# Crystals that contain cobalt, calculated Fermi velocity and density of states near the Fermi level

The table below lists the Fermi velocity and density of states near the Fermi level of 7 crystals that contain cobalt, calculated with revPBE in FLEUR MaX-R8.1. The geometries used were taken from prior relaxations with PBE. No calculation was needed for the mean atomic mass, which followed from the formula.

```
crystal                mean Fermi velocity (×10⁵ m/s)  DOS within 0.2 eV of the Fermi level (states/eV per atom)  mean atomic mass (u)
CoNiPd2 (Cmmm)                                  2.460                                                       1.42                 82.62
MnCoSb (half-Heusler)                           3.266                                                       0.59                 78.54
FeCoNi2 (F-43m)                                 2.235                                                       1.13                 58.04
MnCoNi2 (F-43m)                                 1.543                                                       1.39                 57.81
Fe2CoNi (Cmmm)                                  2.982                                                       0.90                 57.33
AlCo (CsCl type)                                3.131                                                       0.43                 42.96
CoSi2 (fluorite)                                7.375                                                       0.35                 38.37
```

Crystals with a higher Fermi velocity generally had a lower density of states near the Fermi level. The trend did not hold for CoNiPd2 compared with FeCoNi2. Although CoNiPd2 had the higher Fermi velocity (2.460 ×10⁵ m/s versus 2.235 ×10⁵ m/s), its density of states near the Fermi level (1.42 states/eV per atom) was higher than that of FeCoNi2 (1.13 states/eV per atom). Of the entries, 4 contain nickel. Their mean density of states near the Fermi level was 1.21 states/eV per atom, against 0.46 states/eV per atom for the others. CoNiPd2 came out with the highest density of states near the Fermi level, 1.42 states/eV per atom. At the other end, CoSi2 gave 0.35 states/eV per atom.